**Table of band gap, electron affinity and ionisation energy for films that contain sulfur**

The table below covers 7 films that contain sulfur. Its columns give the band gap, electron affinity and ionisation energy. None of these values was measured. They come from optB88-vdW calculations in CP2K. Before these calculations, the structures had been relaxed with r2SCAN.

```
crystal         crystal structure    film  band gap (eV)  electron affinity (eV)  ionisation energy (eV)
Zn3SeS2(010)                 Imm2  11.6 Å           1.91                     4.0                   5.956
Ba2S3(110)                 I4_1md   6.2 Å           1.57                     2.5                   4.089
ZnHgSeS(11-20)               P3m1   8.1 Å           1.36                     4.7                   6.042
ZrS2(100)                  Pca2_1  12.8 Å           1.21                     3.4                   4.558
Pb2TeS(11-20)                R-3m   8.7 Å           1.15                     3.6                   4.721
KHgS(001)                    C2/m   7.1 Å           1.13                     2.2                   3.368
HfSnS4(110)                  Imma  10.3 Å           1.12                     5.3                   6.407
```

Rank the crystals by the ionisation energy. Then rank them by the electron affinity. The two lists match exactly. The largest electron affinity belongs to HfSnS4(110) (5.3 eV). The smallest electron affinity belongs to KHgS(001) (2.2 eV).